### Calculated mean nearest-neighbour distance, density of states near the Fermi level and formation energy of crystals that contain lithium

The table lists the mean nearest-neighbour distance, density of states near the Fermi level and formation energy of 13 crystals that contain lithium, calculated with rev-vdW-DF2 in CP2K.

| crystal | mean nearest-neighbour distance (Å) | DOS within 0.2 eV of the Fermi level (states/eV per atom) | formation energy (eV/atom) |
|---|---|---|---|
| LiPt2Ge (Heusler) | 2.6385 | 0.587 | -0.47 |
| LiPd2Ge (Heusler) | 2.6374 | 0.465 | -0.54 |
| Li2Zn (R3m) | 2.8021 | 0.400 | -0.05 |
| Li2CdAg (F-43m) | 2.8405 | 0.375 | -0.23 |
| Li2InRh (F-43m) | 2.7317 | 0.368 | -0.29 |
| Li2Ag (R3m) | 2.7921 | 0.363 | -0.08 |
| Li2CdIr (F-43m) | 2.7280 | 0.355 | -0.02 |
| Li2Au (R3m) | 2.7149 | 0.349 | -0.24 |
| Li2Pd (R3m) | 2.6024 | 0.345 | -0.24 |
| Li2AlRh (F-43m) | 2.5982 | 0.340 | -0.40 |
| Li2GaRh (F-43m) | 2.5911 | 0.337 | -0.41 |
| Li2InAg (F-43m) | 2.8516 | 0.326 | -0.28 |
| Li2AgSn (F-43m) | 2.8671 | 0.276 | -0.36 |

In this table, the mean nearest-neighbour distance does not follow the density of states near the Fermi level in any clear way. Of all entries, LiPt2Ge has the highest density of states near the Fermi level, at 0.587 states/eV per atom, and Li2AgSn the lowest, at 0.276 states/eV per atom.